**Calculated distance to the site's neighbours and change in volume per atom of point defects in crystals that contain cadmium**

The table below gives the calculated distance to the site's neighbours and change in volume per atom of 15 point defects in crystals that contain cadmium, obtained with PBE in the unnamed code.

| crystal | crystal structure | defect | mean distance to neighbours (Å) | change in volume (%) |
|---|---|---|---|---|
| Zn3CdO4 | P3m1 | N-doped, cell of 48 atoms | 1.969 | -0.087 |
| MgZnCd2S2O2 | Amm2 | N-doped, cell of 32 atoms | 1.979 | -2.879 |
| Cd2SnO4 | Pbam | Al-doped, cell of 28 atoms | 2.066 | -1.763 |
| ZnCdO2 | Pmm2 | 10% In, +1% biaxial strain in the (100) plane | 2.115 | 0.235 |
| Mg4CdO5 | I4/m | Cu-doped, cell of 40 atoms | 2.188 | -2.013 |
| CdCu2GeTe4 | C2 | As-doped, +0.75% biaxial strain in the (110) plane, cell of 40 atoms | 2.485 | -0.837 |
| Zn2Cd2Te3Se | R3m | P-doped, cell of 32 atoms | 2.515 | -1.142 |
| CdHgTeS | P-4m2 | P-doped, cell of 32 atoms | 2.519 | -0.454 |
| ZnCd3Te2Se2 | P3m1 | Cu-doped, cell of 32 atoms | 2.563 | -1.037 |
| MnCd2S3 | P3m1 | 12.5% In | 2.594 | 0.884 |
| Zn3CdS4 | P3m1 | In-doped, cell of 32 atoms | 2.603 | 1.030 |
| MgCd4Te4S | Cm | As-doped, cell of 50 atoms | 2.612 | -0.946 |
| GaInCdSe4 | I-4 | Sn-doped, cell of 35 atoms | 2.716 | 2.331 |
| MgCdSe2 | P3m1 | I-doped, cell of 36 atoms | 3.030 | 2.823 |
| CdHg2Te2Se | P3m1 | Br-doped, cell of 24 atoms | 3.117 | 3.117 |

Br-doped CdHg2Te2Se has the largest distance to the site's neighbours in the table (3.117 Å), and N-doped Zn3CdO4 the smallest distance to the site's neighbours (1.969 Å). The change in volume per atom generally follows the distance to the site's neighbours: where one is larger, the other is usually larger. Not every pair fits. P-doped Zn2Cd2Te3Se has a distance to the site's neighbours of 2.515 Å and N-doped Zn3CdO4 one of 1.969 Å, yet the change in volume per atom of P-doped Zn2Cd2Te3Se (-1.142 %) is smaller than that of N-doped Zn3CdO4 (-0.087 %). N-doped Zn3CdO4 and N-doped MgZnCd2S2O2 are close in distance to the site's neighbours, 1.969 Å against 1.979 Å, but not in change in volume per atom, -0.087 % against -2.879 %.